**Volume per atom, longitudinal speed of sound and maximum zone-centre phonon frequency without LO shift in a set of crystals that contain arsenic**

What follows is a table of volume per atom, longitudinal speed of sound and maximum zone-centre phonon frequency without LO shift for 14 crystals that contain arsenic, computed with PET-MAD-S 1.6 in UPET. The column for mean atomic mass doesn't depend on the calculations at all, only on the formula.

| crystal | structure | volume per atom (Å³) | mean atomic mass (u) | longitudinal speed of sound (km/s) | max. phonon at Γ, no LO shift (cm⁻¹) |
|---|---|---|---|---|---|
| In5AsP4 | R3m | 26.25 | 77.3 | 4.5 | 334.01 |
| GaIn4As5 | I-4 | 27.21 | 90.4 | 4.1 | 232.55 |
| AlAs | rock salt | 18.32 | 51.0 | 5.8 | 192.20 |
| GaAlAs2 | P-4m2 | 22.88 | 61.6 | 5.2 | 366.71 |
| ZnAlAsS | R3m | 21.36 | 49.8 | 5.5 | 403.24 |
| Ca2Cu2AsP | P-6m2 | 19.07 | 52.2 | 5.4 | 259.14 |
| InAs | rock salt | 22.98 | 94.9 | 3.8 | 104.85 |
| Al2In4As5P | P3m1 | 26.07 | 76.6 | 4.6 | 419.73 |
| Al5Sb3As2 | R3m | 26.83 | 65.0 | 4.9 | 360.27 |
| AlGa5As4P2 | Pmm2 | 21.95 | 61.4 | 5.2 | 395.53 |
| AlInSbAs | Pmm2 | 28.69 | 84.6 | 4.3 | 326.80 |
| Ga2InB2As5 | I-4m2 | 19.77 | 65.0 | 5.3 | 588.69 |
| Cd2Ge2AsP3 | C2 | 23.14 | 67.2 | 4.8 | 365.30 |
| Zn6Bi3As | R-3m | 25.28 | 109.4 | 2.8 | 180.07 |

Of all entries, AlAs shows the highest longitudinal speed of sound, 5.8 km/s, and Zn6Bi3As the lowest, 2.8 km/s. There is a tendency for longitudinal speed of sound and mean atomic mass to move in opposite directions: where the longitudinal speed of sound is higher, the mean atomic mass is usually lower. Ga2InB2As5 goes against this: its longitudinal speed of sound is higher than that of GaAlAs2 (5.3 km/s against 5.2 km/s), yet its mean atomic mass is higher, 65.0 u against 61.6 u.